### Calculated volume per atom, formation energy and density of crystals that contain silicon

Take 18 crystals that contain silicon. Their volume per atom, formation energy and density, as listed below, were obtained from revPBE calculations in the unnamed plane-wave code.

```
crystal,volume per atom (Å³),formation energy (eV/atom),density (g/cm³)
CoSi2 (fluorite),12.989,-0.43,4.91
RuSi2 (fluorite),15.405,-0.22,5.65
SiSn (rock salt),22.932,0.37,5.31
Si2Ge3Sn (Cc),24.691,0.05,4.40
Ti3Ni3SiGe2 (P-62m),13.961,-0.69,6.52
NiSi2 (fluorite),13.626,-0.33,4.67
Si2Ge3Sn (Cm),24.852,0.07,4.37
Lu2Co3Si5 (Ibam),14.646,-0.70,7.56
SiSn (NiAs type),23.254,0.43,5.24
Lu2Fe3Si5 (Ibam),14.593,-0.62,7.49
Ti3Co3SiGe2 (P-62m),13.699,-0.64,6.65
SiGe5N8 (Pm),12.531,-0.03,4.76
TiSi2 (fluorite),17.833,0.16,3.23
Lu2Ni3Si5 (Ibam),14.944,-0.71,7.41
Nb2CrSi6 (C222),14.040,-0.41,5.34
Lu2Ru3Si5 (Ibam),16.243,-0.78,8.11
Ti3Mo3SiGe2 (P-62m),15.819,-0.50,7.05
Nb2VSi6 (C222),14.295,-0.49,5.23
```

In the table, SiSn (NiAs type) has the highest formation energy. That value is 0.43 eV/atom. At the other end sits Lu2Ru3Si5, with −0.78 eV/atom. Now compare the formation energy with the density. Crystals whose formation energy is higher mostly have a lower density. This is a tendency, not a strict rule. Compare SiSn (rock salt) with NiSi2. The formation energy is 0.37 eV/atom for SiSn (rock salt) and −0.33 eV/atom for NiSi2. The density is 5.31 g/cm³ for SiSn (rock salt) and 4.67 g/cm³ for NiSi2. So here the trend breaks, since the density of SiSn (rock salt) is higher. Look at the 4 crystals that contain tin. On average their formation energy is 0.23 eV/atom. For the rest it is −0.46 eV/atom.

We should keep in mind that not all of these crystals may be makeable. Calculations of this kind cannot show that. Some exist only on paper.